## Band gaps across crystals with the rock-salt structure that contain oxygen

This table covers 8 crystals with the rock-salt structure that contain oxygen. It shows band gaps. These were computed with PBE, using CP2K. Geometry: relaxed with PBEsol before the calculations shown here. The mean atomic mass does not depend on the method. It follows from the formula.

| crystal | mean atomic mass (u) | band gap (eV) |
|---|---|---|
| NiO | 37 | 0.00 |
| CoO | 37 | 0.00 |
| LaO | 77 | 0.00 |
| FeO | 36 | 0.00 |
| ZnO | 41 | 0.89 |
| BaO | 77 | 1.88 |
| SrO | 52 | 3.26 |
| MgO | 20 | 4.62 |

In this table, band gap and mean atomic mass show no clear relation.